The table lists the minimum direct gap, electron affinity and ionisation energy of 8 films with (11-20) faces that contain bismuth, calculated with HSE06@PBE in GPAW. The geometries used here come from an earlier relaxation with PBEsol.

| crystal | crystal structure | film | minimum direct gap (eV) | electron affinity (eV) | ionisation energy (eV) |
|---|---|---|---|---|---|
| Li2NbBiO6(11-20) | R-3 | 7.8 Å | 2.6 | 5.80 | 8.3 |
| NaBiSe2(11-20) | R3m | 7.4 Å | 2.2 | 3.43 | 5.6 |
| NaBiS2(11-20) | R-3m | 4.0 Å | 3.3 | 2.31 | 5.4 |
| AgBiS2(11-20) | R-3m | 8.0 Å | 1.5 | 3.70 | 5.2 |
| Al2Ga4BiSbP4(11-20) | – | 8 Å, Bi at the surface | 1.8 | 3.71 | 5.1 |
| CaMg2Bi2(11-20) | P-3m1 | 4.7 Å | 1.7 | 3.07 | 4.8 |
| TlBiTeSe(11-20) | R3m | 6.6 Å | 0.8 | 4.01 | 4.6 |
| Al4Ga2Bi3Sb3(11-20) | – | 9 Å, Bi at the surface | 1.5 | 3.59 | 4.6 |

NaBiS2(11-20) has the largest minimum direct gap in the set, 3.3 eV, while TlBiTeSe(11-20) has the smallest minimum direct gap, 0.8 eV. A higher ionisation energy mostly goes with a larger minimum direct gap in this table. AgBiS2(11-20) and CaMg2Bi2(11-20) are one exception to this tendency: AgBiS2(11-20) has the higher ionisation energy (5.2 eV against 4.8 eV), yet its minimum direct gap is smaller (1.5 eV against 1.7 eV).